### Films with (100) faces: surface energy, density of states near the Fermi level, mean nearest-neighbour distance and work function

For 8 films with (100) faces, the table gives surface energy, density of states near the Fermi level, mean nearest-neighbour distance and work function as calculated with PBEsol in VASP.

| crystal | crystal structure | film | surface energy (J/m²) | DOS within 0.2 eV of the Fermi level (states/eV per atom) | mean nearest-neighbour distance (Å) | work function (eV) |
|---|---|---|---|---|---|---|
| CaNiAgP2(100) | I-4m2 | 8.1 Å | 0.95 | 0.278 | 2.3802 | 3.48 |
| InNi2Sb(100) | Pmn2_1 | 7.6 Å | 1.24 | 0.545 | 2.5254 | 4.54 |
| TiGeSb(100) | P4/nmm | 9.2 Å | 1.48 | 0.732 | 2.6961 | 4.30 |
| ZrTi(100) | Pmmn | 7.6 Å | 1.83 | 1.332 | 2.8386 | 3.24 |
| Al2NiPt(100) | Pmn2_1 | 8.2 Å | 1.84 | 0.422 | 2.4647 | 4.81 |
| Zr5HfAgAu2(100) | Fmm2 | 9.2 Å | 1.86 | 1.194 | 2.8725 | 3.85 |
| Hf2Cu(100) | I4/mmm | 7.8 Å | 2.28 | 1.033 | 2.7438 | 3.57 |
| VNi3(100) | I4/mmm | 3.5 Å | 2.95 | 1.546 | 2.3368 | 4.93 |

Of all entries, VNi3(100) has the highest surface energy (2.95 J/m²) and CaNiAgP2(100) the lowest (0.95 J/m²). Density of states near the Fermi level and surface energy tend to rise together, with a higher density of states near the Fermi level mostly paired with a higher surface energy. One exception is TiGeSb(100). Its density of states near the Fermi level is higher than that of Al2NiPt(100), 0.732 states/eV per atom against 0.422 states/eV per atom, but its surface energy is lower, 1.48 J/m² against 1.84 J/m².